Results for crystals that contain arsenic: maximum zone-centre phonon frequency without LO shift, effective electron mass and minimum optical phonon frequency

The following table gives the maximum zone-centre phonon frequency without LO shift, effective electron mass and minimum optical phonon frequency of 10 crystals that contain arsenic. Every value in it was calculated with PBE in VASP.

```json
[
  {"crystal": "BaCaLuAsO6", "structure": "F-43m", "max. phonon at Γ, no LO shift (cm⁻¹)": 756.1, "electron mass (mₑ)": 0.37, "min. optical phonon at Γ (cm⁻¹)": -123.85},
  {"crystal": "AlAuAsCl", "structure": "R3m", "max. phonon at Γ, no LO shift (cm⁻¹)": 372.9, "electron mass (mₑ)": 0.23, "min. optical phonon at Γ (cm⁻¹)": -45.91},
  {"crystal": "CsAsH2O4", "structure": "P2_1", "max. phonon at Γ, no LO shift (cm⁻¹)": 2677.9, "electron mass (mₑ)": 0.57, "min. optical phonon at Γ (cm⁻¹)": 33.79},
  {"crystal": "CaNbAsO6", "structure": "P312", "max. phonon at Γ, no LO shift (cm⁻¹)": 709.5, "electron mass (mₑ)": 0.65, "min. optical phonon at Γ (cm⁻¹)": 37.86},
  {"crystal": "CdAs2", "structure": "Pna2_1", "max. phonon at Γ, no LO shift (cm⁻¹)": 250.7, "electron mass (mₑ)": 0.17, "min. optical phonon at Γ (cm⁻¹)": 40.90},
  {"crystal": "K2CuAs", "structure": "Cmcm", "max. phonon at Γ, no LO shift (cm⁻¹)": 264.1, "electron mass (mₑ)": 0.27, "min. optical phonon at Γ (cm⁻¹)": 62.25},
  {"crystal": "Ga4AsP3", "structure": "Amm2", "max. phonon at Γ, no LO shift (cm⁻¹)": 343.3, "electron mass (mₑ)": 0.09, "min. optical phonon at Γ (cm⁻¹)": 71.13},
  {"crystal": "AlGa2As3", "structure": "Imm2", "max. phonon at Γ, no LO shift (cm⁻¹)": 345.4, "electron mass (mₑ)": 0.04, "min. optical phonon at Γ (cm⁻¹)": 75.96},
  {"crystal": "Al2InAs2P", "structure": "Imm2", "max. phonon at Γ, no LO shift (cm⁻¹)": 413.5, "electron mass (mₑ)": 0.09, "min. optical phonon at Γ (cm⁻¹)": 76.55},
  {"crystal": "AlGa2AsP2", "structure": "Imm2", "max. phonon at Γ, no LO shift (cm⁻¹)": 411.1, "electron mass (mₑ)": 0.11, "min. optical phonon at Γ (cm⁻¹)": 84.14}
]
```

If I compare two crystals from the table, the one with the higher minimum optical phonon frequency more often than not has the smaller effective electron mass. I would point to CaNbAsO6 and BaCaLuAsO6 as a case that goes against this. Although CaNbAsO6 has the higher minimum optical phonon frequency (37.86 cm⁻¹, compared with -123.85 cm⁻¹), its effective electron mass (0.65 mₑ) is larger than that of BaCaLuAsO6 (0.37 mₑ). I find the largest effective electron mass for CaNbAsO6, at 0.65 mₑ, and the smallest for AlGa2As3, at 0.04 mₑ. Splitting the table into the 3 crystals that contain oxygen and the rest, I find mean values of effective electron mass of 0.53 mₑ and 0.14 mₑ.

A word on the signs in the table: a negative frequency is my shorthand for an imaginary one, and an imaginary frequency means the structure is not stable as it stands. Keep in mind that some of these crystals exist only on paper, and calculations like these do not show which of them can be made.